Here we gather the calculated volume per atom and electronic permittivity of 10 crystals of four elements. Every value was obtained with r2SCAN+D3(BJ) using the unnamed plane-wave code.

```
crystal	structure	volume per atom (Å³)	electronic relative permittivity
YScV2O8	I-4	11.0	5.078
Mg2SiGeN4	I-4	11.0	4.404
Ca2SiGeN4	I-4	12.4	4.916
La2MgHfO6	R-3	12.9	4.399
Sr2SiGeN4	I-4	13.5	4.984
Ba2SiGeN4	I-4	14.9	5.660
ZnCu2SiS4	Pmn2_1	17.6	6.721
LiGa2AgSe4	I-4	23.6	6.348
MgZnCd2Se4	I-4	26.1	5.765
MgZnCd2Te4	I-4	32.5	6.800
```

MgZnCd2Te4 stands out with an electronic permittivity of 6.800, the highest in the table, while the electronic permittivity of La2MgHfO6, at 4.399, is the lowest. If we order the crystals by volume per atom, we see that those with a larger volume per atom mostly also have a higher electronic permittivity, though not in every case. Compare La2MgHfO6 with YScV2O8: La2MgHfO6 has the larger volume per atom, 12.9 Å³ against 11.0 Å³, while its electronic permittivity of 4.399 is lower than the 5.078 of YScV2O8.